Comparison of films with (110) faces by ionisation energy, band gap and electron affinity

The 9 films with (110) faces in the table were treated with HSE06@PBE in GPAW 26.7.0, and their ionisation energy, band gap and electron affinity are given as calculated. The crystal structures had been relaxed beforehand with PBEsol.

\begin{tabular}{lrrrrr}
\hline
crystal & crystal structure & film & ionisation energy (eV) & band gap (eV) & electron affinity (eV) \\
\hline
BPC2(110) & P222\_1 & 11.4 Å & 5.20 & 0.786 & 4.41 \\
K3Sb(110) & Fm-3m & 11.9 Å & 2.94 & 0.866 & 2.07 \\
GaAs(110) & zinc blende & 8.0 Å & 5.31 & 1.578 & 3.74 \\
GaP(110) & zinc blende & 11.6 Å & 5.75 & 1.780 & 3.97 \\
ZnSe2(110) & Pa-3 & 8.8 Å & 5.73 & 1.784 & 3.94 \\
CsKS(110) & half-Heusler & 13.7 Å & 3.94 & 2.632 & 1.31 \\
CaGeN2(110) & I-42d & 5.7 Å & 5.20 & 2.885 & 2.31 \\
MgZnO2(110) & P4/mmm & 6.4 Å & 5.83 & 2.893 & 2.93 \\
ZnF2(110) & rutile & 10.0 Å & 10.09 & 5.511 & 4.58 \\
\hline
\end{tabular}

No crystal in the table exceeds ZnF2(110) in electron affinity, at 4.58 eV, and none falls below CsKS(110), at 1.31 eV. Crystals with a higher ionisation energy tend to have a larger electron affinity as well. The trend does not hold for MgZnO2(110) relative to BPC2(110). The ionisation energy is higher for MgZnO2(110) (5.83 eV) than for BPC2(110) (5.20 eV), while the electron affinity is smaller for MgZnO2(110) (2.93 eV) than for BPC2(110) (4.41 eV).